This table holds calculated density, maximum atomic spin moment and mean nearest-neighbour distance for 6 crystals that contain nitrogen. The method is PBEsol, and the program is Quantum ESPRESSO 7.5.

```json
[
  {"crystal": "Sc2CoSiN4", "structure": "P-6m2", "density (g/cm³)": 4.3, "max. spin moment of an atom (μB)": 1.08, "mean nearest-neighbour distance (Å)": 1.9191},
  {"crystal": "TiTaN2O", "structure": "Fmmm", "density (g/cm³)": 8.0, "max. spin moment of an atom (μB)": 0.59, "mean nearest-neighbour distance (Å)": 2.0107},
  {"crystal": "Mn3NiN", "structure": "Pm-3m", "density (g/cm³)": 7.6, "max. spin moment of an atom (μB)": 1.83, "mean nearest-neighbour distance (Å)": 2.0190},
  {"crystal": "Mn9Cu3C2N", "structure": "P-3m1", "density (g/cm³)": 7.5, "max. spin moment of an atom (μB)": 1.86, "mean nearest-neighbour distance (Å)": 2.0351},
  {"crystal": "TiNbCrN3", "structure": "P3m1", "density (g/cm³)": 6.9, "max. spin moment of an atom (μB)": 1.95, "mean nearest-neighbour distance (Å)": 2.0869},
  {"crystal": "Mn3NCl3", "structure": "Pm-3m", "density (g/cm³)": 4.2, "max. spin moment of an atom (μB)": 4.03, "mean nearest-neighbour distance (Å)": 2.4117}
]
```

The density ranges from 4.2 g/cm³ for Mn3NCl3 up to 8.0 g/cm³ for TiTaN2O. Crystals with a larger maximum atomic spin moment mostly have a lower density. Compare Mn9Cu3C2N and Sc2CoSiN4. The maximum atomic spin moment of Mn9Cu3C2N is larger, 1.86 μB against 1.08 μB, but its density is higher: 7.5 g/cm³ against 4.3 g/cm³.